**Calculated density, formation energy and lattice parameter a of crystals of space group Pmmm that contain selenium**

Calculations with PBEsol in VASP 6.6.1 provided the density, formation energy and lattice parameter a for the 11 crystals of space group Pmmm that contain selenium in the following table.

| crystal | density (g/cm³) | formation energy (eV/atom) | a (Å) |
|---|---|---|---|
| Ba2AuSbSe4 | 6.3 | -0.88 | 4.3795 |
| Mg3SnTe2Se2 | 5.1 | -0.80 | 4.0854 |
| SnPb3TeSe2S | 7.7 | -0.46 | 4.2985 |
| CaCuSeO | 4.5 | -1.05 | 3.9023 |
| Pb4Se3S | 8.2 | -0.54 | 4.2791 |
| Sn4TeSe2S | 6.2 | -0.39 | 4.2170 |
| Cd3SnTe2Se2 | 7.0 | -0.35 | 4.1741 |
| Ge3SnTe2Se2 | 6.2 | -0.17 | 4.1174 |
| Ge4TeSeS2 | 5.4 | -0.16 | 3.9288 |
| Pb4TeSe2S | 8.2 | -0.48 | 4.3234 |
| Pb4TeSeS2 | 8.0 | -0.45 | 4.3111 |

Where the lattice parameter a is larger, the density is in most cases higher too. One case against the tendency: Ba2AuSbSe4, with a larger lattice parameter a than Pb4Se3S (4.3795 Å against 4.2791 Å), has a density of 6.3 g/cm³, which is lower than the 8.2 g/cm³ of Pb4Se3S. The 4 crystals that contain lead have a mean lattice parameter a of 4.3030 Å, while the others average 4.1149 Å.

Calculations of this kind do not show whether all of these crystals can be made. Some of them exist only on paper.